Surface energy, work function and density of states near the Fermi level in films that contain tantalum

Here we compare 11 films that contain tantalum. We calculate their surface energy, work function and density of states near the Fermi level with PBE, using VASP.

```json
[
  {"crystal": "TaV(100)", "crystal structure": "P2_1/m", "film": "5.5 Å", "surface energy (J/m²)": 2.6, "work function (eV)": 3.7, "DOS within 0.2 eV of the Fermi level (states/eV per atom)": 1.4},
  {"crystal": "Hf2TaNbC4(010)", "crystal structure": "C2/m", "film": "8.1 Å", "surface energy (J/m²)": 3.3, "work function (eV)": 3.7, "DOS within 0.2 eV of the Fermi level (states/eV per atom)": 0.3},
  {"crystal": "TaWMo(110)", "crystal structure": "Fmm2", "film": "6.6 Å", "surface energy (J/m²)": 3.3, "work function (eV)": 4.0, "DOS within 0.2 eV of the Fermi level (states/eV per atom)": 1.1},
  {"crystal": "TiTa2C3(001)", "crystal structure": "Immm", "film": "18.8 Å", "surface energy (J/m²)": 3.6, "work function (eV)": 4.0, "DOS within 0.2 eV of the Fermi level (states/eV per atom)": 0.3},
  {"crystal": "TaVC2(11-20)", "crystal structure": "R-3m", "film": "7.7 Å", "surface energy (J/m²)": 3.2, "work function (eV)": 4.1, "DOS within 0.2 eV of the Fermi level (states/eV per atom)": 0.6},
  {"crystal": "Ta2WSi6(001)", "crystal structure": "C222", "film": "13.1 Å", "surface energy (J/m²)": 2.2, "work function (eV)": 4.1, "DOS within 0.2 eV of the Fermi level (states/eV per atom)": 0.6},
  {"crystal": "Ta3Si4Ge2(001)", "crystal structure": "C222", "film": "20.0 Å", "surface energy (J/m²)": 2.4, "work function (eV)": 4.3, "DOS within 0.2 eV of the Fermi level (states/eV per atom)": 0.6},
  {"crystal": "TaNbGa6(010)", "crystal structure": "C2/m", "film": "9.6 Å", "surface energy (J/m²)": 1.4, "work function (eV)": 4.3, "DOS within 0.2 eV of the Fermi level (states/eV per atom)": 0.5},
  {"crystal": "TaGe2(0001)", "crystal structure": "P6_222", "film": "11.4 Å", "surface energy (J/m²)": 1.7, "work function (eV)": 4.3, "DOS within 0.2 eV of the Fermi level (states/eV per atom)": 0.6},
  {"crystal": "TiTaRe2(110)", "crystal structure": "Heusler", "film": "4.5 Å", "surface energy (J/m²)": 2.9, "work function (eV)": 4.6, "DOS within 0.2 eV of the Fermi level (states/eV per atom)": 1.2},
  {"crystal": "TaNbSe3(010)", "crystal structure": "P2_1/m", "film": "3.4 Å", "surface energy (J/m²)": 0.6, "work function (eV)": 4.6, "DOS within 0.2 eV of the Fermi level (states/eV per atom)": 0.8}
]
```

Where the surface energy is higher, the work function tends to be smaller. Compare TiTaRe2(110) and Ta2WSi6(001). The surface energy of TiTaRe2(110) is higher, 2.9 J/m² against 2.2 J/m², but its work function is larger: 4.6 eV against 4.1 eV. Compare also TaWMo(110) and TaV(100): the surface energy is 3.3 J/m² for TaWMo(110) and 2.6 J/m² for TaV(100), so TaWMo(110) has the higher surface energy. The work function, however, is larger for TaWMo(110) (4.0 eV) than for TaV(100) (3.7 eV).